Crystals that contain cadmium: volume per atom and density

The following 11 crystals that contain cadmium were calculated with PBEsol in VASP 6.6.1, and the table reports their volume per atom and density.

<table>
<tr><th>crystal</th><th>structure</th><th>volume per atom (Å³)</th><th>density (g/cm³)</th></tr>
<tr><td>MgCdGe2O6</td><td>R3</td><td>10.6</td><td>5.944</td></tr>
<tr><td>CdPdO2</td><td>P4/mmm</td><td>12.2</td><td>8.514</td></tr>
<tr><td>Mg4ZnCdO6</td><td>Cm</td><td>12.5</td><td>4.106</td></tr>
<tr><td>MgCd2Cu3P4</td><td>P-42m</td><td>18.0</td><td>5.194</td></tr>
<tr><td>K3CdH5</td><td>I4/mcm</td><td>18.2</td><td>2.383</td></tr>
<tr><td>Ga5Cd3</td><td>Pmm2</td><td>19.2</td><td>7.403</td></tr>
<tr><td>CdCu2GeS4</td><td>P1</td><td>19.4</td><td>4.708</td></tr>
<tr><td>KCd13</td><td>Fm-3c</td><td>23.0</td><td>7.736</td></tr>
<tr><td>KLaCd4</td><td>F-43m</td><td>26.0</td><td>6.684</td></tr>
<tr><td>Cd2PCl</td><td>P3m1</td><td>27.2</td><td>4.448</td></tr>
<tr><td>CdHg5Te6</td><td>P31m</td><td>34.6</td><td>7.527</td></tr>
</table>

The highest density in the table belongs to CdPdO2 (8.514 g/cm³), and the lowest to K3CdH5 (2.383 g/cm³). Comparing the density with the volume per atom across the table reveals no consistent pattern. For any crystal, the density follows from two quantities: the mean atomic mass, in u, and the volume per atom, in Å³. Their ratio, multiplied by 1.6605, is the density in g/cm³. Ga5Cd3 and CdHg5Te6 have nearly the same density (7.403 g/cm³ and 7.527 g/cm³) but clearly different volumes per atom (19.2 Å³ and 34.6 Å³).